Below are calculated density and mean nearest-neighbour distance for 17 crystals of two elements. Method: MACE-MPA-0, program: MACE. The mean atomic mass is simply taken from each formula and isn't part of the calculated results.

```
crystal,structure,density (g/cm³),mean atomic mass (u),mean nearest-neighbour distance (Å)
AgAu,WC type,14.1,152.42,2.933
IrSn2,fluorite,10.9,143.21,2.770
MgAu2,cubic Laves,11.6,139.41,2.928
Nb5Sb4,I4/m,8.2,105.73,2.816
SnSe,NiAs type,5.9,98.84,3.039
PbCl2,fluorite,5.2,92.70,3.057
MoAs,WC type,8.9,85.44,2.538
FeAg,R-3m,9.0,81.86,2.746
Co3Rh,Cu3Au type,9.7,69.93,2.569
MoS,NiAs type,7.3,64.00,2.521
Ni5Ge3,Cmmm,8.7,63.92,2.430
Ni2Cu3,I4/mmm,8.9,61.60,2.524
AlCo3,Fm-3m,7.3,50.95,2.464
Si7Pb,Pm,3.7,50.47,2.403
Ni2C,I4/mcm,8.2,43.13,2.093
Ga2O3,R3m,5.9,37.49,1.965
FeSi2,P4/mmm,4.9,37.34,2.346
```

As a rule, though with exceptions, the mean nearest-neighbour distance is larger where the mean atomic mass is higher. This does not hold for IrSn2 and PbCl2, though: the mean atomic mass of IrSn2 is higher (143.21 u compared with 92.70 u), yet its mean nearest-neighbour distance is smaller than that of PbCl2 (2.770 Å compared with 3.057 Å). The largest mean nearest-neighbour distance belongs to PbCl2 (3.057 Å), the smallest to Ga2O3 (1.965 Å).